## Crystals that contain silicon: calculated formation energy, mean nearest-neighbour distance and minimum direct gap

This table collects RPBE results for the formation energy, mean nearest-neighbour distance and minimum direct gap of 7 crystals that contain silicon. I performed the calculations with SIESTA 5.4.2. The column of mean atomic masses reflects only the composition given by each formula, not the calculations.

| crystal | structure | formation energy (eV/atom) | mean atomic mass (u) | mean nearest-neighbour distance (Å) | minimum direct gap (eV) |
|---|---|---|---|---|---|
| ZrSiO4 | Pmc2_1 | -2.68 | 30.55 | 1.82 | 3.03 |
| SiO2 | I-42d | -2.60 | 20.03 | 1.64 | 6.24 |
| Mg2SiO4 | spinel | -2.56 | 20.10 | 1.81 | 4.41 |
| HfSi2SnO8 | Pmmm | -2.05 | 40.11 | 1.92 | 1.32 |
| TiSi2SnO8 | Pmmm | -2.03 | 29.23 | 1.88 | 1.15 |
| Zn2SiO4 | spinel | -1.78 | 31.83 | 1.82 | 2.37 |
| SiCO4 | Cc | -1.55 | 17.35 | 1.44 | 6.75 |

HfSi2SnO8 shows the largest mean nearest-neighbour distance in the table, 1.92 Å, while SiCO4 shows the smallest, 1.44 Å. Across the table, the mean nearest-neighbour distance and the minimum direct gap broadly move in opposite directions. An exception is found for HfSi2SnO8 and TiSi2SnO8: the mean nearest-neighbour distance of HfSi2SnO8 is larger (1.92 Å against 1.88 Å), yet its minimum direct gap is larger (1.32 eV against 1.15 eV).